**Table of net spin moment per atom and electron affinity for films that contain oxygen**

For 8 films that contain oxygen, the net spin moment per atom and electron affinity were calculated with r2SCAN. The program used was the unnamed code. The table below shows the results. Before these calculations, the structures had been relaxed with PBEsol, which is a different method.

| crystal | crystal structure | film | net moment per atom (μB) | electron affinity (eV) |
|---|---|---|---|---|
| SrNiO2(001) | Cmcm | 7.4 Å | 0.2 | 2.59 |
| MgZn2CuO4(110) | – | 8 Å, Mg at the surface | 0.1 | 3.51 |
| Ti3O5(001) | Cmcm | 5.0 Å | 0.0 | 3.67 |
| Zn2CuGeO4(110) | – | 8 Å, Ge at the surface | 0.1 | 4.57 |
| HfVO4(100) | P2_1 | 4.8 Å | 0.2 | 4.93 |
| NiWO4(001) | P2/c | 9.8 Å | 0.3 | 5.26 |
| TiCrO4(100) | Pmn2_1 | 8.7 Å | 0.3 | 5.82 |
| TiNiO3(0001) | R-3 | 13.6 Å | 0.4 | 6.87 |

The net spin moment per atom is largest for TiNiO3(0001), at 0.4 μB, and smallest for Ti3O5(001), at 0.0 μB. When the crystals are compared by net spin moment per atom, those with a larger net spin moment per atom mostly also have a larger electron affinity.

SrNiO2(001) and Ti3O5(001) do not follow this tendency. SrNiO2(001) has the larger net spin moment per atom (0.2 μB against 0.0 μB), but its electron affinity is smaller (2.59 eV against 3.67 eV). If we take the 3 crystals that contain nickel, their average net spin moment per atom is 0.3 μB. The remaining crystals average 0.1 μB.